Calculated maximum atomic spin moment, formation energy and band gap on the k-point mesh of crystals of space group C2/c

We look at the maximum atomic spin moment, formation energy and band gap on the k-point mesh of 9 crystals of space group C2/c. The numbers are calculated, not measured. The method is PBE+U, and the program is VASP 6.6.1. A gap below 0.1 eV counts as zero. The mean atomic mass is not a calculated result. It follows directly from the formula.

```
crystal	max. spin moment of an atom (μB)	formation energy (eV/atom)	gap on the k-point mesh (eV)	mean atomic mass (u)
Li2MnSi2O6	4.6	-2.81	3.4	20.09
CaMn2Al2O7	3.9	-2.73	0.9	26.33
ScVBi2O6	1.9	-2.42	1.6	60.99
MgMnGe2O6	4.6	-2.33	1.5	32.05
Li4VReO6	1.9	-2.27	0.0	30.08
Sr3NiBiO6	1.0	-2.24	0.3	56.96
FeRhF5	3.8	-2.14	0.9	36.25
FeCu2AgF7	3.8	-1.89	0.5	38.53
NiCu2As2O7	1.8	-1.28	0.1	37.30
```

Crystals with a higher mean atomic mass mostly have a smaller maximum atomic spin moment. This is a tendency, not a strict rule. One exception is FeRhF5 against Li4VReO6. FeRhF5 has the higher mean atomic mass (36.25 u against 30.08 u). Yet its maximum atomic spin moment is larger: 3.8 μB against 1.9 μB. The 3 crystals that contain manganese have a mean maximum atomic spin moment of 4.4 μB. The others have a mean of 2.4 μB. A caution applies here. The calculations say nothing about whether each crystal can be made. Some are known only on paper.